The table below lists the gap between filled and empty levels and change in volume per atom of 13 potassium-doped crystals, as calculated with PBEsol in VASP.

| crystal | crystal structure | defect | gap between filled and empty levels (eV) | change in volume (%) |
|---|---|---|---|---|
| BaO2 | I4/mmm | K-doped, cell of 24 atoms | 0.00 | 0.2 |
| BaTiO3 | Amm2 | K-doped, cell of 30 atoms | 0.00 | −0.8 |
| CaCd2P2 | P-3m1 | K-doped, cell of 30 atoms | 0.00 | 1.5 |
| Ba2HfTiO6 | Fm-3m | K-doped, cell of 40 atoms | 0.00 | −0.3 |
| Ba3ZrSn2O9 | P4/mmm | K-doped, cell of 30 atoms | 0.00 | −0.2 |
| BaSrZrGeO6 | F-43m | K-doped, cell of 40 atoms | 0.00 | −0.4 |
| AgCl | rock salt | K-doped, cell of 32 atoms | 0.86 | 2.7 |
| NaAuO2 | Cmcm | K-doped, cell of 32 atoms | 1.04 | 4.1 |
| Cs2AgBiBr6 | Fm-3m | K-doped, cell of 40 atoms | 1.16 | 3.7 |
| Rb2PdCl6 | Fm-3m | K-doped, cell of 36 atoms | 1.19 | −0.7 |
| RbYS2 | R-3m | K-doped, cell of 28 atoms | 2.16 | −0.6 |
| NaAlI4 | Pnma | K-doped, cell of 24 atoms | 3.39 | 3.5 |
| RbCaF3 | cubic perovskite | K-doped, cell of 35 atoms | 6.45 | −0.3 |

The 3 crystals that contain rubidium have a mean gap between filled and empty levels of 3.27 eV, the others one of 0.65 eV. No consistent connection between the gap between filled and empty levels and the change in volume per atom can be discerned in these data.